# Reading a table of elastic constant C12, elastic constant C11, lattice parameter a and transverse speed of sound for crystals with the half-Heusler structure

Here we look at 6 crystals with the half-Heusler structure. For each one, the elastic constant C12, elastic constant C11, lattice parameter a and transverse speed of sound were computed with SevenNet-0+D3(BJ), using SevenNet, and the results are collected in the table.

| crystal | C12 (GPa) | C11 (GPa) | a (Å) | transverse speed of sound (km/s) |
|---|---|---|---|---|
| ZrPdGe | 132.5 | 158 | 6.1056 | 1.5 |
| HfPdGe | 133.6 | 158 | 6.0666 | 1.3 |
| TiNiSi | 129.2 | 228 | 5.5136 | 2.8 |
| TiNiGe | 136.1 | 212 | 5.6161 | 2.3 |
| TiPdGe | 137.8 | 147 | 5.8869 | 1.2 |
| TiNiSn | 97.1 | 186 | 5.8727 | 2.0 |

As a rough rule, crystals with a higher transverse speed of sound also tend to have a higher elastic constant C11. Group the crystals by whether they contain palladium. The 3 that do have a mean elastic constant C11 of 154 GPa, the others one of 209 GPa.